### Comparing maximum gap near the Fermi level and distance to the site's neighbours across point defects in crystals that contain lutetium

For this part of the report we calculated the maximum gap near the Fermi level and distance to the site's neighbours of 10 point defects in crystals that contain lutetium using PBEsol in VASP, and the results are collected in the table.

```
crystal,crystal structure,defect,max. gap near the Fermi level (eV),mean distance to neighbours (Å)
LuScB2S6,R-3,"Pb-doped, cell of 40 atoms",1.4,2.7937
GdLuO3,P3m1,16.7% Ca,3.1,2.2693
LaLuO3,P3m1,16.7% Hf,2.6,2.1479
LuTlPI,–,"11.1% S, sheet",1.9,2.5880
Lu6WO12,R-3,8.33% S,2.5,2.5924
LuYF6,P2/m,"Zr-doped, cell of 32 atoms",6.4,2.2168
LuNiSb,half-Heusler,"Co-doped, cell of 24 atoms",0.2,2.6589
LuYTa2O8,P2,"Ti-doped, cell of 24 atoms",3.6,2.0197
LuSF,R-3m,12.5% Zr,1.6,2.5993
La5LuO9,Cm,5.56% N,2.8,2.4523
```

When we compare the maximum gap near the Fermi level with the distance to the site's neighbours, we see that a larger maximum gap near the Fermi level usually comes with a smaller distance to the site's neighbours. This does not hold for GdLuO3 with 16.7% Ca and LaLuO3 with 16.7% Hf, though: the maximum gap near the Fermi level of GdLuO3 with 16.7% Ca is larger (3.1 eV compared with 2.6 eV), yet its distance to the site's neighbours is larger than that of LaLuO3 with 16.7% Hf (2.2693 Å compared with 2.1479 Å). Looking at the maximum gap near the Fermi level, the two ends are Zr-doped LuYF6 (6.4 eV) and Co-doped LuNiSb (0.2 eV).